## Computed transverse speeds of sound of crystals of space group P1

We computed transverse speeds of sound with PET-OMat-S in UPET for 11 crystals of space group P1, and the table gives the results. The formula alone gives the mean atomic mass, so that column does not depend on the calculations.

```
crystal	mean atomic mass (u)	transverse speed of sound (km/s)
Mg3ZnSi4N8	23	5.58
MgZnSiGeN4	31	4.69
Zn4SiGe2SnN8	42	3.94
Li2AlGa2Ge	42	2.32
HfZn4Si2GeN8	43	3.75
Al3Ga3AsP5	43	3.73
ZrHfNbNiSi4	67	2.89
Al2GaInSb4	91	2.28
MgZnCd2Te3S	91	1.82
Zn2HgSe3	95	1.71
ZnCd6HgSe8	98	1.70
```

The highest transverse speed of sound in the table belongs to Mg3ZnSi4N8 (5.58 km/s), the lowest to ZnCd6HgSe8 (1.70 km/s). There is a clear tendency in the table for a higher transverse speed of sound to come with a lower mean atomic mass. The tendency does not hold for HfZn4Si2GeN8 compared with Li2AlGa2Ge. Although the transverse speed of sound of HfZn4Si2GeN8 is higher, at 3.75 km/s against 2.32 km/s, its mean atomic mass of 43 u is higher than the 42 u of Li2AlGa2Ge. With transverse speeds of sound of 2.32 km/s and 2.28 km/s, Li2AlGa2Ge and Al2GaInSb4 are almost alike in this respect, yet their mean atomic masses differ clearly (42 u and 91 u).

Calculations of this kind don't tell us whether all of these crystals can be made. Some of them exist only on paper.